In this section we turn to 20 crystals that contain boron, whose volume per atom and density were calculated with PBE using VASP 6.6.1 and are set out in the table below. The column of mean atomic masses is derived from the formulae and does not depend on the calculations.

| crystal | structure | mean atomic mass (u) | volume per atom (Å³) | density (g/cm³) |
|---|---|---|---|---|
| NaTi2B6 | Fm-3m | 20 | 9.68 | 3.5 |
| CrB3S2 | P6_3/mmc | 25 | 9.93 | 4.1 |
| HfSi2B4 | Pmmm | 40 | 11.00 | 6.0 |
| B5As2 | Fd-3m | 29 | 11.23 | 4.3 |
| B3N | P-6m2 | 12 | 11.29 | 1.7 |
| YB3 | Cu3Au type | 30 | 11.56 | 4.4 |
| Al3WB2 | Amm2 | 48 | 11.78 | 6.7 |
| B5As2 | P6_3/mmc | 29 | 12.05 | 4.0 |
| TiB | NiAs type | 29 | 12.23 | 4.0 |
| Ru4B | Im-3m | 83 | 13.92 | 9.9 |
| BP4 | I-43m | 27 | 14.39 | 3.1 |
| Hf2B3 | Pm-3m | 78 | 14.69 | 8.8 |
| PdRu2B4 | P4/mmm | 50 | 15.94 | 5.2 |
| Si3B4 | P-43m | 18 | 16.23 | 1.9 |
| Sr2B2C | P-3m1 | 42 | 18.46 | 3.8 |
| Al3BP4 | Amm2 | 27 | 18.48 | 2.4 |
| K2Ru2B | P4mm | 58 | 20.33 | 4.8 |
| YB | P6_3/mmc | 50 | 22.48 | 3.7 |
| Na2B | R3m | 19 | 24.14 | 1.3 |
| NaBI4 | I-42m | 90 | 45.76 | 3.3 |

The highest density in the table belongs to Ru4B and the lowest to Na2B, the two values being 9.9 g/cm³ and 1.3 g/cm³. A tendency can be seen between the two properties, in that a higher density usually comes with a higher mean atomic mass. A departure from this tendency is seen for HfSi2B4 and NaBI4. Of the two, HfSi2B4 has the higher density, 6.0 g/cm³ compared with 3.3 g/cm³, whereas its mean atomic mass, 40 u, is lower than the 90 u of NaBI4. That NaBI4 is less dense than HfSi2B4 despite its heavier atoms follows from the room those atoms occupy. The volume per atom is 45.76 Å³ for NaBI4, compared with 11.00 Å³ for HfSi2B4, and because density equals mean atomic mass over volume per atom, this is the whole reason. Another departure occurs between B5As2 (Fd-3m) and YB. Here B5As2 (Fd-3m) combines the higher density, 4.3 g/cm³ as against 3.7 g/cm³, with a mean atomic mass of 29 u that is lower than that of YB (50 u). The comparison between YB and B5As2 (Fd-3m) shows that heavier atoms do not by themselves mean a higher density. Each atom in YB occupies 22.48 Å³, in B5As2 (Fd-3m) only 11.23 Å³, and since density is mean atomic mass divided by volume per atom, this larger volume makes YB the less dense of the two. Among the 3 crystals that contain ruthenium, the density is 6.6 g/cm³ on average, while the remaining crystals give a mean of 3.9 g/cm³. PBE usually gives volumes slightly larger than measured ones, and therefore densities that are slightly too low.